**Values of elastic constant C13 and maximum zone-centre phonon frequency without LO shift for crystals that contain sodium**

Each row holds one of 13 crystals that contain sodium. The columns give elastic constant C13 and maximum zone-centre phonon frequency without LO shift. The values come from calculations with LDA in VASP.

<table>
<tr><th>crystal</th><th>structure</th><th>C13 (GPa)</th><th>max. phonon at Γ, no LO shift (cm⁻¹)</th></tr>
<tr><td>Na3ICl2</td><td>P-6m2</td><td>14.4</td><td>239.33</td></tr>
<tr><td>Na2MgHg</td><td>P6_3/mmc</td><td>16.2</td><td>211.09</td></tr>
<tr><td>NaAlSeS</td><td>R3m</td><td>20.6</td><td>589.16</td></tr>
<tr><td>NaInO</td><td>P4/mmm</td><td>25.5</td><td>310.91</td></tr>
<tr><td>NaYSe2</td><td>R-3m</td><td>26.1</td><td>221.48</td></tr>
<tr><td>NaVSeS</td><td>P-6m2</td><td>39.1</td><td>451.11</td></tr>
<tr><td>NaTaSO2</td><td>P4/mmm</td><td>40.0</td><td>534.55</td></tr>
<tr><td>NaTaSeS</td><td>P-6m2</td><td>43.9</td><td>386.80</td></tr>
<tr><td>NaInO2</td><td>R-3m</td><td>53.2</td><td>488.27</td></tr>
<tr><td>NaPF4</td><td>R-3m</td><td>55.4</td><td>459.00</td></tr>
<tr><td>NaTaO2</td><td>P6_3/mmc</td><td>68.3</td><td>675.56</td></tr>
<tr><td>NaTi2BiO6</td><td>P4mm</td><td>90.7</td><td>816.69</td></tr>
<tr><td>NaCoO2</td><td>R-3m</td><td>91.8</td><td>596.79</td></tr>
</table>

The elastic constant C13 and the maximum zone-centre phonon frequency without LO shift tend to rise together in this table. Compare NaTaSeS with NaAlSeS. The elastic constant C13 of NaTaSeS is higher: 43.9 GPa against 20.6 GPa. The maximum zone-centre phonon frequency without LO shift of NaTaSeS is lower: 386.80 cm⁻¹ against 589.16 cm⁻¹. Crystals that contain oxygen number 6. Their maximum zone-centre phonon frequency without LO shift averages 570.46 cm⁻¹. The rest average 365.42 cm⁻¹.